This entry collects calculated values of the ionisation energy, electron affinity and minimum direct gap for 10 films with (001) faces that contain oxygen. All calculations were carried out in VASP at the HSE06 level. All structures used here were previously relaxed with PBEsol.

```
crystal	crystal structure	film	ionisation energy (eV)	electron affinity (eV)	minimum direct gap (eV)
RbTcO4(001)	I4_1/a	13.1 Å	8.6	3.746	4.90
ScAlSi2O7(001)	–	9 Å, Sc at the surface	4.4	1.167	3.20
CO2(001)	P4_12_12	4.2 Å	10.6	3.160	7.59
TiO2(001)	Pbcn	12.2 Å	7.9	3.927	3.94
HfO2(001)	rutile	4.8 Å	5.7	1.881	3.90
ZrTiO4(001)	P2/c	10.2 Å	7.1	3.218	3.88
Sc2SnO5(001)	–	10 Å, O at the surface	6.5	1.656	5.00
ZrO2(001)	–	8 Å, O at the surface	8.2	2.648	5.52
AlPO4(001)	P2_1	4.5 Å	9.6	2.226	7.40
Ta2O5(001)	C2/c	10.7 Å	8.9	4.932	4.05
```

For most pairs of crystals in the table, the one with the larger minimum direct gap also has the higher ionisation energy. Sc2SnO5(001) and TiO2(001) illustrate that the relation is not strict: Sc2SnO5(001) has the larger minimum direct gap of the two (5.00 eV against 3.94 eV), yet the lower ionisation energy (6.5 eV against 7.9 eV). ZrO2(001) is a further exception when compared with Ta2O5(001). Its minimum direct gap is larger (5.52 eV, compared with 4.05 eV for Ta2O5(001)), whereas its ionisation energy is lower (8.2 eV, compared with 8.9 eV). The minimum direct gap ranges from 3.20 eV for ScAlSi2O7(001) to 7.59 eV for CO2(001).